## Table of volume per atom and density for crystals of four elements

In this round I calculated volume per atom and density for 8 crystals of four elements using the unnamed plane-wave code with PBE+SOC, and I list the values here. Mean atomic masses follow from the formulas alone. They are not output of the calculations.

| crystal | volume per atom (Å³) | mean atomic mass (u) | density (g/cm³) |
|---|---|---|---|
| LuYAl2O6 (I-42m) | 10.2 | 41 | 6.735 |
| KTi2BiO6 (Fm-3m) | 12.1 | 44 | 6.027 |
| ZrHf2TiO8 (C222) | 13.7 | 52 | 6.299 |
| CdHgTeSe (P3m1) | 33.2 | 130 | 6.489 |
| RbGeIBr2 (P4/mmm) | 37.1 | 89 | 3.977 |
| RbSnIBr2 (P4/mmm) | 43.2 | 98 | 3.770 |
| RbPbIBr2 (P4/mmm) | 45.6 | 116 | 4.222 |
| RbSrIBr2 (P4/mmm) | 46.6 | 92 | 3.278 |

Broadly, a crystal with a larger volume per atom has a lower density in these results. The trend does not hold for CdHgTeSe and KTi2BiO6. Although the volume per atom of CdHgTeSe is larger (33.2 Å³ compared with 12.1 Å³), its density of 6.489 g/cm³ is higher than the 6.027 g/cm³ of KTi2BiO6. Despite the larger volume per atom of CdHgTeSe, its density exceeds that of KTi2BiO6. I attribute this to the heavier atoms of CdHgTeSe, with a mean atomic mass of 130 u compared with 44 u, since density is mean atomic mass over volume per atom. In the series RbGeIBr2 37.1 Å³, RbSnIBr2 43.2 Å³, RbPbIBr2 45.6 Å³, only one element changes, moving down a group, and the volume per atom rises at each step.